Table of density and volume per atom for crystals that contain yttrium

The calculations used PBE as implemented in VASP. They were carried out for 11 crystals that contain yttrium. The table gives the resulting density and volume per atom. The column of mean atomic mass was not calculated. It is derived from each formula.

| crystal | structure | density (g/cm³) | mean atomic mass (u) | volume per atom (Å³) |
|---|---|---|---|---|
| YAl5N6 | P31m | 3.7 | 25.7 | 11.7 |
| YAl3N4 | I-42m | 3.8 | 28.2 | 12.3 |
| Y2AlN3 | R-3m | 3.6 | 41.1 | 18.7 |
| Y2AsN | R-3m | 5.8 | 66.7 | 19.2 |
| Lu2YF3 | P-4m2 | 6.8 | 82.6 | 20.3 |
| Y2P | I4_1/amd | 4.1 | 69.6 | 27.9 |
| YZr2 | P4_2/nmc | 5.2 | 90.5 | 28.8 |
| Y2Te | I4/mmm | 5.8 | 101.8 | 29.0 |
| LiY3 | Im-3m | 3.7 | 68.4 | 30.4 |
| Tb2Y2H | I4/mmm | 5.4 | 99.3 | 30.7 |
| NaYPb4 | P4/mmm | 5.1 | 156.8 | 51.1 |

The volume per atom and the mean atomic mass tend to rise together. This holds for most, though not necessarily all, entries. LiY3 does not fit this pattern when set beside Lu2YF3. Its volume per atom is larger, 30.4 Å³ against 20.3 Å³. Its mean atomic mass is lower, 68.4 u against 82.6 u. The 4 crystals that contain nitrogen have a mean volume per atom of 15.5 Å³. The others have a mean of 31.2 Å³. NaYPb4 has the largest volume per atom of the table, 51.1 Å³. YAl5N6 has the smallest, 11.7 Å³.